14 crystals of space group P31m with their lattice parameter a and Debye temperature, calculated with SevenNet-0 in SevenNet 0.13.0.

<table>
<tr><th>crystal</th><th>a (Å)</th><th>elastic Debye temperature (K)</th></tr>
<tr><td>In6Sb2AsP3</td><td>7.58</td><td>179.4</td></tr>
<tr><td>In6SbAs2P3</td><td>7.50</td><td>206.9</td></tr>
<tr><td>Al3In3Sb2As3P</td><td>7.45</td><td>226.5</td></tr>
<tr><td>Al3In3SbAs3P2</td><td>7.28</td><td>254.8</td></tr>
<tr><td>Mg3ZnCd2Se3S3</td><td>7.19</td><td>245.4</td></tr>
<tr><td>Mg3Zn2CdSe3S3</td><td>7.10</td><td>261.6</td></tr>
<tr><td>Al3GaIn2P6</td><td>6.92</td><td>358.8</td></tr>
<tr><td>PtPb2</td><td>6.71</td><td>89.2</td></tr>
<tr><td>Al3GaIn2P5N</td><td>6.68</td><td>348.5</td></tr>
<tr><td>GaIn5As2N4</td><td>6.52</td><td>245.6</td></tr>
<tr><td>Al5GaAs2N4</td><td>5.96</td><td>412.9</td></tr>
<tr><td>MgZn3Cd2O6</td><td>5.90</td><td>340.0</td></tr>
<tr><td>Hf2TiSi3C6</td><td>5.72</td><td>471.4</td></tr>
<tr><td>HfWN</td><td>5.32</td><td>303.1</td></tr>
</table>

Crystals with a larger lattice parameter a mostly have a lower Debye temperature. For Al3In3SbAs3P2 the lattice parameter a is larger than for PtPb2 (7.28 Å, 6.71 Å), but the Debye temperature is higher (254.8 K, 89.2 K). 4 crystals contain antimony. Their mean Debye temperature is 216.9 K, that of the others 307.6 K. Lattice parameter a hardly separates PtPb2 and Al3GaIn2P5N (6.71 Å, 6.68 Å), but Debye temperature does (89.2 K, 348.5 K).